Calculation setup: PBE, code GPAW. The table gives defect formation energy and gap between filled and empty levels for 12 oxygen interstitials.

| crystal | crystal structure | defect | defect formation energy (eV) | gap between filled and empty levels (eV) |
|---|---|---|---|---|
| PbTe | rock salt | O interstitial, cell of 33 atoms | -0.552 | 0.649 |
| CsKBr2 | R-3m | O interstitial, cell of 29 atoms | 1.018 | 2.743 |
| SiGe5N8 | R-3m | O interstitial, cell of 29 atoms | 2.371 | 1.265 |
| ZnTe | zinc blende | O interstitial, cell of 33 atoms | -0.306 | 1.141 |
| Zr3HfO8 | I-42m | O interstitial, cell of 25 atoms | 1.899 | 4.039 |
| MgCdSn2O6 | R3 | O interstitial, cell of 41 atoms | 1.770 | 1.359 |
| In5CuSe4S4 | Cmm2 | O interstitial, cell of 29 atoms | -0.196 | 0.156 |
| Mg3ZnO4 | R-3m | O interstitial, cell of 33 atoms | 2.434 | 2.975 |
| Al3InN4 | P3m1 | O interstitial, cell of 33 atoms | 0.941 | 1.368 |
| MgO | R-3m | O interstitial, −2.4% biaxial strain in the (111) plane, cell of 33 atoms | 8.372 | 4.805 |
| BaCd2SeC | P3m1 | O interstitial, −1% biaxial strain in the (0001) plane, cell of 31 atoms | -2.847 | 0.000 |
| Ge3N4 | P31c | O interstitial, cell of 29 atoms | 1.084 | 1.423 |

Gap between filled and empty levels ranges from 0.000 eV for the O interstitial in BaCd2SeC to 4.805 eV for the O interstitial in MgO. Gap between filled and empty levels tends to follow defect formation energy: the entries with a higher defect formation energy mostly show a larger gap between filled and empty levels. The O interstitial in SiGe5N8 goes against this: its defect formation energy is higher than that of the O interstitial in CsKBr2 (2.371 eV against 1.018 eV), yet its gap between filled and empty levels is smaller (1.265 eV against 2.743 eV). The energies are for neutral defects, and atoms added or removed are exchanged with the pure elements.